We calculated the mean nearest-neighbour distance, density of states near the Fermi level and surface energy for 10 films that contain niobium and collected the results in the table below. The method was PBE, and the program was the unnamed code.

| crystal | crystal structure | film | mean nearest-neighbour distance (Å) | DOS within 0.2 eV of the Fermi level (states/eV per atom) | surface energy (J/m²) |
|---|---|---|---|---|---|
| Ta2NbO6(10-10) | P-3m1 | 9.4 Å | 2.00 | 0.39 | 0.45 |
| NbPS(001) | Immm | 6.0 Å | 2.45 | 0.48 | 1.31 |
| NbSiC2(11-20) | P3m1 | 8.0 Å | 1.92 | 0.34 | 1.89 |
| Ti5Nb(010) | Cm | 7.1 Å | 2.74 | 1.41 | 1.94 |
| TaNbRu2(110) | P4/mmm | 6.5 Å | 2.67 | 0.85 | 2.35 |
| ZrHfNbN3(11-20) | P3m1 | 6.4 Å | 2.13 | 0.55 | 2.43 |
| NbMo2CN2(11-20) | P3m1 | 8.8 Å | 2.11 | 0.41 | 2.52 |
| TaNb3AsP3(010) | Cm | 5.0 Å | 2.47 | 0.76 | 2.52 |
| Nb2CN(010) | C2/m | 4.7 Å | 2.14 | 0.60 | 2.65 |
| Hf3NbC4(11-20) | R-3m | 6.5 Å | 2.14 | 0.38 | 3.35 |

The mean nearest-neighbour distance and the density of states near the Fermi level tended to move together. Crystals whose mean nearest-neighbour distance was larger mostly had a density of states near the Fermi level that was higher. The trend breaks for Hf3NbC4(11-20) and NbMo2CN2(11-20). Although the mean nearest-neighbour distance of Hf3NbC4(11-20) is larger (2.14 Å, compared with 2.11 Å for NbMo2CN2(11-20)), the density of states near the Fermi level of Hf3NbC4(11-20) is lower (0.38 states/eV per atom, compared with 0.41 states/eV per atom). The density of states near the Fermi level was highest for Ti5Nb(010) at 1.41 states/eV per atom and lowest for NbSiC2(11-20) at 0.34 states/eV per atom.